**Computed ionisation energy, minimum direct gap and surface energy of films with (010) faces**

The values of ionisation energy, minimum direct gap and surface energy in the table come from r2SCAN calculations in VASP 6.6.1 on 9 films with (010) faces.

| crystal | crystal structure | film | ionisation energy (eV) | minimum direct gap (eV) | surface energy (J/m²) |
|---|---|---|---|---|---|
| Al4GaSb4As(010) | Cm | 6.5 Å | 5.2 | 0.565 | 0.69 |
| In5AsP3N(010) | Imm2 | 8.2 Å | 5.1 | 0.578 | 0.68 |
| Sn3Te2Se(010) | C2/m | 13.1 Å | 4.6 | 0.696 | 0.20 |
| Sc4AlN5(010) | Immm | 6.6 Å | 3.8 | 0.858 | 1.27 |
| Sc4InN5(010) | Immm | 4.5 Å | 4.0 | 1.475 | 1.21 |
| GaIn3P4(010) | Cm | 8.2 Å | 5.5 | 1.764 | 0.71 |
| Zn5TeSeS3(010) | Imm2 | 5.9 Å | 5.3 | 1.911 | 0.47 |
| AlIn2P3(010) | Cc | 3.5 Å | 5.7 | 2.556 | 0.57 |
| GeSe2O6(010) | P2_1/c | 7.0 Å | 7.8 | 3.797 | 0.81 |

A larger minimum direct gap tends to go with a higher ionisation energy in this set. Sc4AlN5(010) and Al4GaSb4As(010) run against this tendency: Sc4AlN5(010) has the larger minimum direct gap of the two (0.858 eV against 0.565 eV), yet its ionisation energy, 3.8 eV, is lower than that of Al4GaSb4As(010), 5.2 eV. Of all entries, GeSe2O6(010) has the largest minimum direct gap, at 3.797 eV, and Al4GaSb4As(010) has the smallest, at 0.565 eV.